The table lists the minimum direct gap, ionisation energy and electron affinity of 10 films with (11-20) faces, calculated with HSE06 in VASP. The calculations were performed on structures relaxed beforehand with PBE.

| crystal | crystal structure | film | minimum direct gap (eV) | ionisation energy (eV) | electron affinity (eV) |
|---|---|---|---|---|---|
| In2SbAs(11-20) | P3m1 | 9.0 Å | 1.411 | 5.26 | 3.9 |
| AlGa2N3(11-20) | P3m1 | 4.8 Å | 2.507 | 6.19 | 3.8 |
| AlInAsP(11-20) | R3m | 8.2 Å | 2.176 | 5.70 | 3.7 |
| CuAgCl2(11-20) | P3m1 | 5.9 Å | 3.148 | 6.78 | 3.6 |
| Al2GaSb3(11-20) | P3m1 | 4.4 Å | 2.015 | 5.48 | 3.5 |
| Al5As2P3(11-20) | R3m | 4.0 Å | 2.954 | 6.37 | 3.5 |
| MgZnO2(11-20) | P3m1 | 6.6 Å | 3.818 | 6.96 | 3.1 |
| Mg2SeS(11-20) | P3m1 | 8.3 Å | 3.965 | 6.98 | 3.0 |
| Na3I2Cl(11-20) | P-3m1 | 8.8 Å | 4.396 | 6.53 | 2.1 |
| SnC(11-20) | wurtzite | 5.4 Å, H-capped | 4.002 | 5.55 | 1.7 |

With 4.396 eV, Na3I2Cl(11-20) has the largest minimum direct gap of all entries, whereas the minimum direct gap of In2SbAs(11-20), 1.411 eV, is the smallest. Minimum direct gap and electron affinity are negatively correlated in this set: crystals whose minimum direct gap is larger mostly have a smaller electron affinity. AlGa2N3(11-20) and Al2GaSb3(11-20) run counter to this tendency. With 2.507 eV, AlGa2N3(11-20) has a larger minimum direct gap than Al2GaSb3(11-20) with 2.015 eV, but a larger electron affinity: 3.8 eV compared with 3.5 eV. For the crystals that contain arsenic, 3 in number, the minimum direct gap averages 2.180 eV. The others average 3.407 eV. For Mg2SeS(11-20) and SnC(11-20), the minimum direct gap is almost the same (3.965 eV versus 4.002 eV), whereas the electron affinity differs clearly (3.0 eV versus 1.7 eV).